**Calculated formation energy, density of states near the Fermi level, lattice parameter a and density of crystals of space group P-6m2 that contain tellurium**

The table lists the formation energy, density of states near the Fermi level, lattice parameter a and density of 8 crystals of space group P-6m2 that contain tellurium, calculated with rev-vdW-DF2 in VASP.

| crystal | formation energy (eV/atom) | DOS within 0.2 eV of the Fermi level (states/eV per atom) | a (Å) | density (g/cm³) |
|---|---|---|---|---|
| HfMoTe2S2 | -0.6789 | 0.54 | 3.3084 | 7.439 |
| ZrMoTe2S2 | -0.7321 | 0.58 | 3.3199 | 6.282 |
| VTeSe | -0.4797 | 0.69 | 3.4441 | 6.375 |
| NbTeSe | -0.6348 | 1.10 | 3.5368 | 6.842 |
| TaTeSe | -0.5349 | 1.04 | 3.5420 | 8.784 |
| CrWTe4 | -0.0377 | 0.41 | 3.5804 | 8.088 |
| NbReTe4 | -0.1331 | 0.82 | 3.6541 | 8.431 |
| TaNbTe4 | -0.3692 | 0.98 | 3.6624 | 8.075 |

HfMoTe2S2 marks the lower end of the lattice parameter a values with 3.3084 Å, and TaNbTe4 the upper end with 3.6624 Å. Ranking the crystals by formation energy and by lattice parameter a gives broadly similar orders, with a higher formation energy usually meaning a larger lattice parameter a. Counter to this tendency, the lattice parameter a of CrWTe4 (3.5804 Å) is smaller than that of TaNbTe4 (3.6624 Å), even though the formation energy of CrWTe4 is higher (-0.0377 eV/atom vs -0.3692 eV/atom).